The table lists the work function and density of states near the Fermi level of 10 films with (110) faces, all calculated with PBEsol in VASP 6.6.1.

| crystal | crystal structure | film | work function (eV) | DOS within 0.2 eV of the Fermi level (states/eV per atom) |
|---|---|---|---|---|
| LiBi(110) | P4/mmm | 16.5 Å | 3.845 | 0.3 |
| ZrN(110) | rock salt | 9.6 Å | 2.780 | 0.3 |
| SrCaN(110) | P2/m | 9.5 Å | 2.270 | 0.4 |
| Ti2TaWN2(110) | P4mm | 8.6 Å | 3.842 | 0.5 |
| CoAg(110) | P4/nmm | 7.7 Å | 4.529 | 0.6 |
| NiRuGe2(110) | P4/mmm | 4.3 Å | 4.869 | 0.6 |
| Sn(110) | I4_1/amd | 8.2 Å | 4.417 | 0.7 |
| VIr(110) | P4/mmm | 5.8 Å | 4.918 | 1.2 |
| FeCo4(110) | I4/mmm | 3.5 Å | 4.723 | 1.3 |
| Ti2ZnSn(110) | Pmmm | 4.7 Å | 4.556 | 1.3 |

The largest work function belongs to VIr(110) (4.918 eV) and the smallest to SrCaN(110) (2.270 eV). On the whole, the work function is larger where the density of states near the Fermi level is higher, although the rule is not strict.

One exception is Ti2ZnSn(110), which has a higher density of states near the Fermi level than NiRuGe2(110) (1.3 states/eV per atom against 0.6 states/eV per atom) but a smaller work function (4.556 eV against 4.869 eV). Among the crystals, 3 contain nitrogen. Their work function averages 2.964 eV, while that of the others averages 4.551 eV.